# Calculated values of minimum optical phonon frequency, Fermi velocity and mean nearest-neighbour distance, crystals that contain platinum

The following 6 crystals that contain platinum were calculated with HSEsol in the unnamed plane-wave code. The table gives their minimum optical phonon frequency, Fermi velocity and mean nearest-neighbour distance.

```
crystal,structure,min. optical phonon at Γ (cm⁻¹),mean Fermi velocity (×10⁵ m/s),mean nearest-neighbour distance (Å)
PtSiGe,half-Heusler,70.30,11.03,2.5247
Al3Pt,Cu3Au type,107.01,7.86,2.7477
PtRu3,Cu3Au type,144.49,7.74,2.6647
PdPtSi,half-Heusler,186.43,7.55,2.4397
PtRhSi,half-Heusler,227.97,11.34,2.4085
CoPtSi,half-Heusler,257.63,9.62,2.3402
```

Of the crystals in the table, Al3Pt has the largest mean nearest-neighbour distance, at 2.7477 Å, and CoPtSi has the smallest mean nearest-neighbour distance, at 2.3402 Å. Crystals with a larger mean nearest-neighbour distance tend to have a lower minimum optical phonon frequency, though not without exception. One exception is Al3Pt compared with PtSiGe. Its mean nearest-neighbour distance of 2.7477 Å exceeds the 2.5247 Å of PtSiGe, while its minimum optical phonon frequency of 107.01 cm⁻¹ is higher than the 70.30 cm⁻¹ of PtSiGe.